Results for germanium-doped crystals that contain bismuth: change in volume per atom and distance to the site's neighbours

For 19 germanium-doped crystals that contain bismuth, the table gives the change in volume per atom and distance to the site's neighbours as we calculate them with r2SCAN, using the unnamed code.

```
crystal     crystal structure                      defect  change in volume (%)  mean distance to neighbours (Å)
AlInBiAs                  R3m  Ge-doped, cell of 28 atoms                  0.06                             2.58
Al4Bi2O9                 Pbam  Ge-doped, cell of 30 atoms                 -1.16                             1.94
LaBiTeO2                 I4mm  Ge-doped, cell of 25 atoms                  2.46                             2.47
Bi3SbSe3               P2_1/m  Ge-doped, cell of 28 atoms                  1.71                             2.80
BaBiO3                    R-3  Ge-doped, cell of 30 atoms                 -4.89                             1.94
InBiO3                    R3c  Ge-doped, cell of 40 atoms                 -0.23                             2.30
AlBiO3                    R3c  Ge-doped, cell of 40 atoms                  0.58                             1.90
Bi                       R-3m  Ge-doped, cell of 32 atoms                 -0.86                             3.20
Ca3TiBi2C               P-6m2  Ge-doped, cell of 28 atoms                 -1.40                             3.44
NbBiO4                   Pnna  Ge-doped, cell of 48 atoms                 -0.46                             1.92
Al2In2BiP3                 Pm  Ge-doped, cell of 32 atoms                 -1.93                             2.51
AlInBiP                    Pm  Ge-doped, cell of 32 atoms                 -2.00                             2.57
Bi2SeO2                I4/mmm  Ge-doped, cell of 25 atoms                  7.92                             2.75
SrBi2O6                 P-31m  Ge-doped, cell of 27 atoms                 -3.38                             1.90
GaBiTeO6                 P312  Ge-doped, cell of 54 atoms                  0.72                             1.90
Ga4CdBi4S                  Cm  Ge-doped, cell of 30 atoms                  0.85                             2.78
Ti4Bi2O11                C2/m  Ge-doped, cell of 51 atoms                  0.18                             2.25
Sr2ZnBiP               P2_1/m  Ge-doped, cell of 30 atoms                 -1.46                             2.46
Bi2O3                    P31c  Ge-doped, cell of 40 atoms                  0.52                             1.80
```

We find no clear link between change in volume per atom and distance to the site's neighbours here.